### Calculated density and volume per atom for crystals that contain barium

Calculated values of density and volume per atom for 14 crystals that contain barium follow. Method: PBEsol, program: VASP. Unlike the other columns, mean atomic mass follows directly from the formula.

| crystal | density (g/cm³) | volume per atom (Å³) | mean atomic mass (u) |
|---|---|---|---|
| Ba3ZrTi2S9 (P4mm) | 4.3 | 22.659 | 59.17 |
| BaCaZr2O6 (Imm2) | 5.5 | 13.830 | 45.59 |
| Ba2PbBi2 (Cmc2_1) | 7.5 | 39.985 | 179.96 |
| Ba3ZnCd2 (P-3m1) | 5.6 | 34.541 | 117.03 |
| BaLaAgTeO6 (F-43m) | 7.0 | 14.352 | 60.77 |
| Ba2MnIn2O6 (I4/mmm) | 6.5 | 15.209 | 59.57 |
| Ba3ZrTi2O9 (P-3m1) | 6.2 | 13.288 | 49.53 |
| BaHfPCl (R3m) | 6.6 | 24.049 | 95.56 |
| BaZrN2 (P4/nmm) | 6.0 | 17.806 | 64.14 |
| K3Ba (Fm-3m) | 1.6 | 67.944 | 63.66 |
| Ba2CaTeO6 (I4/m) | 6.1 | 14.695 | 53.83 |
| BaYMnCuO5 (P4mm) | 6.3 | 12.390 | 47.19 |
| BaLiP (P6_3/mmc) | 3.9 | 24.675 | 58.41 |
| BaSi2 (P6/mmm) | 4.4 | 24.353 | 64.50 |

- As a rule, the entries with higher mean atomic masses also show larger volumes per atom.
- BaZrN2 and BaLiP go against this: BaZrN2 has the higher mean atomic mass (64.14 u against 58.41 u), yet its volume per atom is smaller, 17.806 Å³ against 24.675 Å³.
- Of all entries, K3Ba reaches the largest volume per atom (67.944 Å³), while BaYMnCuO5 has the smallest (12.390 Å³).
- Averaged over the 6 crystals that contain oxygen, the volume per atom is 13.961 Å³. The remaining entries average 32.002 Å³.
- Similar mean atomic mass does not mean similar volume per atom: BaZrN2 and K3Ba have 64.14 u and 63.66 u, yet 17.806 Å³ and 67.944 Å³.